With PBE in FLEUR MaX-R8.1, the net spin moment per atom and density of states near the Fermi level were calculated for 12 crystals that contain vanadium. The table collects the results. Before these calculations, the crystal structures had been relaxed with PBEsol.

| crystal | structure | net moment per atom (μB) | DOS within 0.2 eV of the Fermi level (states/eV per atom) |
|---|---|---|---|
| ScV | CsCl type | 1.6 | 1.22 |
| KVSe2 | R3m | 0.5 | 1.06 |
| VNiPd | P4/nmm | 0.3 | 0.99 |
| Zr2VN | P6_3/mmc | 0.3 | 0.97 |
| ScVAs2 | R-3m | 0.4 | 0.95 |
| TiVFe2 | P4/mmm | 0.2 | 0.92 |
| Rb2KVF6 | Fm-3m | 0.2 | 0.76 |
| VW2N3 | Immm | 0.3 | 0.66 |
| HfVS4 | P-4m2 | 0.2 | 0.53 |
| VAlO3 | R-3 | 0.4 | 0.51 |
| HfVN2 | Imm2 | 0.2 | 0.49 |
| Ba2VSbO6 | P4/mmm | 0.1 | 0.27 |

Of all entries, ScV has the highest density of states near the Fermi level (1.22 states/eV per atom) and Ba2VSbO6 the lowest (0.27 states/eV per atom). As a tendency, net spin moment per atom and density of states near the Fermi level rise together. Entries with a larger net spin moment per atom generally show a higher density of states near the Fermi level. Against this tendency, VAlO3 has a larger net spin moment per atom than TiVFe2 (0.4 μB against 0.2 μB) but a lower density of states near the Fermi level (0.51 states/eV per atom against 0.92 states/eV per atom).